Computed maximum gap near the Fermi level and maximum atomic spin moment for point defects in crystals that contain germanium

All entries in the table come from HSE03 calculations in VASP and give the maximum gap near the Fermi level and maximum atomic spin moment of 7 point defects in crystals that contain germanium. The structures had been relaxed with r2SCAN before these calculations.

```
crystal,crystal structure,defect,max. gap near the Fermi level (eV),max. spin moment of an atom (μB)
SiGe5N8,Pm,"Ge vacancy (site 3 of 5), cell of 27 atoms",1.221,0.619
Si3Ge3N8,Pm,"Sb-doped, cell of 28 atoms",1.865,0.217
SiGe,zinc blende,"Zn-doped, cell of 54 atoms",0.491,0.132
Mg4SiGeO8,P3m1,"Mg vacancy (site 1 of 2), cell of 27 atoms",4.242,0.391
Si2GeSnO8,Cmm2,"Si vacancy (site 2 of 2), cell of 23 atoms",2.386,0.687
GeSnBi4Se8,–,"12.5% Pb, sheet",0.285,0.129
K2GeF6,P-3m1,"F interstitial, cell of 28 atoms",4.224,0.685
```

Values of maximum gap near the Fermi level range from 0.285 eV for GeSnBi4Se8 with 12.5% Pb to 4.242 eV for the Mg vacancy in Mg4SiGeO8. The maximum gap near the Fermi level is usually larger where the maximum atomic spin moment is larger. The trend does not hold for the Si vacancy in Si2GeSnO8 and the Mg vacancy in Mg4SiGeO8, among others: the Si vacancy in Si2GeSnO8 has the larger maximum atomic spin moment of the two (0.687 μB against 0.391 μB) but a smaller maximum gap near the Fermi level (2.386 eV against 4.242 eV).